Using the unnamed code with HSE06, we computed the minimum direct gaps of 14 crystals that contain oxygen. The table gives the values. The structures used here had been relaxed beforehand with PBE. The column for mean atomic mass came from the formula alone, not from the calculations.

```
crystal             minimum direct gap (eV)  mean atomic mass (u)
BaSrHf2O6 (P4/mmm)                     5.47                  67.8
SrSn2PbO6 (P4mm)                       3.32                  62.8
SrZr2PbO6 (P4mm)                       4.71                  57.3
BaO2 (I4/mmm)                          3.86                  56.4
RbLiTa2O6 (R32)                        3.68                  55.0
Zn2SnO4 (spinel)                       2.12                  44.8
HfTi2SnO8 (P2)                         4.75                  43.4
Ba2SrTi3O9 (Pmm2)                      3.87                  43.3
ScInO3 (R32)                           4.54                  41.6
ZrO2 (P2_1/c)                          5.25                  41.1
MgAlInO4 (R3m)                         4.26                  32.9
LiCuO (I4/mmm)                         3.12                  28.8
Si3SnO8 (Pmm2)                         5.01                  27.6
SrBe3O4 (P-62c)                        5.63                  22.3
```

The mean atomic mass did not follow the minimum direct gap in any clear way here. The minimum direct gap was largest for SrBe3O4 (5.63 eV) and smallest for Zn2SnO4 (2.12 eV).